# Results for crystals that contain lithium: mean nearest-neighbour distance and band gap

For 11 crystals that contain lithium, the mean nearest-neighbour distance and band gap were calculated with LAK using VASP, and the results are given below. The mean atomic mass followed from the formula and was not part of the calculated results.

<table>
<tr><th>crystal</th><th>structure</th><th>mean nearest-neighbour distance (Å)</th><th>mean atomic mass (u)</th><th>band gap (eV)</th></tr>
<tr><td>Li2AuGe</td><td>F-43m</td><td>2.7026</td><td>70.9</td><td>0.0</td></tr>
<tr><td>Li2La2Si2Ge</td><td>Cmc2_1</td><td>2.7479</td><td>60.1</td><td>0.0</td></tr>
<tr><td>Li5TaSe5</td><td>C2/m</td><td>2.5926</td><td>55.5</td><td>0.9</td></tr>
<tr><td>LiInSi</td><td>half-Heusler</td><td>2.7286</td><td>49.9</td><td>0.8</td></tr>
<tr><td>LiAgS</td><td>half-Heusler</td><td>2.6403</td><td>49.0</td><td>1.3</td></tr>
<tr><td>LiLaMo2O8</td><td>I-4</td><td>1.8996</td><td>38.8</td><td>4.0</td></tr>
<tr><td>LiZn</td><td>CsCl type</td><td>2.6664</td><td>36.2</td><td>0.0</td></tr>
<tr><td>NaLi2AgS2</td><td>P-4m2</td><td>2.6483</td><td>34.8</td><td>2.5</td></tr>
<tr><td>LiNbO3</td><td>R3c</td><td>1.9345</td><td>29.6</td><td>3.9</td></tr>
<tr><td>CaLi2</td><td>I4/mmm</td><td>3.2072</td><td>18.0</td><td>0.0</td></tr>
<tr><td>LiMg</td><td>P-6m2</td><td>3.0989</td><td>15.6</td><td>0.0</td></tr>
</table>

A larger band gap generally went together with a smaller mean nearest-neighbour distance. Against this tendency, the mean nearest-neighbour distance of LiInSi (2.7286 Å) was larger than that of LiZn (2.6664 Å), even though its band gap was larger (0.8 eV against 0.0 eV). NaLi2AgS2 also departed from the tendency when compared with Li5TaSe5. Its band gap was larger (2.5 eV against 0.9 eV), but its mean nearest-neighbour distance was larger (2.6483 Å against 2.5926 Å). The calculated mean nearest-neighbour distance was largest for CaLi2 (3.2072 Å) and smallest for LiLaMo2O8 (1.8996 Å). It was not shown by calculations of this kind that all of these crystals can be made, and some exist only on paper.